Calculated surface energy and mean nearest-neighbour distance for films with (110) faces

Here we look at 8 films with (110) faces. Their surface energy and mean nearest-neighbour distance were calculated with PBEsol, using GPAW 26.7.0, and are given in the table.

| crystal | crystal structure | film | surface energy (J/m²) | mean nearest-neighbour distance (Å) |
|---|---|---|---|---|
| Ta2AlGa(110) | Pmmm | 4.6 Å | 1.9 | 2.80 |
| MgCuBi(110) | half-Heusler | 6.7 Å | 0.8 | 2.67 |
| TiRu(110) | CsCl type | 17.2 Å | 2.8 | 2.60 |
| ScP(110) | rock salt | 5.6 Å | 1.8 | 2.58 |
| RuGe(110) | CsCl type | 17.0 Å | 1.5 | 2.55 |
| Al2Cu(110) | antifluorite | 6.1 Å | 1.4 | 2.47 |
| ZnSiAs2(110) | I-42d | 4.0 Å | 0.6 | 2.32 |
| Nb6C5(110) | C2/m | 13.5 Å | 3.0 | 2.10 |

The mean nearest-neighbour distance and the surface energy do not seem to be connected in any clear way here. Looking at the mean nearest-neighbour distance, the two ends are Ta2AlGa(110) (2.80 Å) and Nb6C5(110) (2.10 Å). TiRu(110) and ScP(110) have nearly the same mean nearest-neighbour distance (2.60 Å and 2.58 Å), but their surface energies are clearly different (2.8 J/m² and 1.8 J/m²).